We calculated effective electron mass, band gap and effective hole mass for 6 crystals that contain bromine with PW91, using FLEUR, and put the results in the table below. Before any of this, the crystal structures were relaxed using PBEsol. The mean atomic mass follows directly from the chemical formula, so no calculation was needed for it. Keep in mind that PW91 tends to give band gaps that are smaller than the measured values.

```
crystal              electron mass (mₑ)  band gap (eV)  mean atomic mass (u)  hole mass (mₑ)
K2BrCl (P4/mmm)                    0.41            4.8                 48.39            1.38
NaMgHBr2 (Pmmm)                    0.38            3.7                 41.62            1.21
KTlBr2 (P-3m1)                     0.38            3.2                100.82            1.06
Na3LiBr4 (Pm-3m)                   0.33            4.3                 49.44            0.96
BaNa4S2Br2 (P4/mmm)                0.34            2.2                 50.36            1.49
Ag2SnBr6 (Fm-3m)                   0.46            0.5                 90.43            1.00
```

Of all the crystals listed, Ag2SnBr6 comes out with the largest effective electron mass, 0.46 mₑ, while Na3LiBr4 has the smallest, 0.33 mₑ. As far as this table goes, effective electron mass and band gap look unrelated. Averaged over the 3 crystals that contain sodium, effective electron mass comes to 0.35 mₑ. For all the others it's 0.42 mₑ.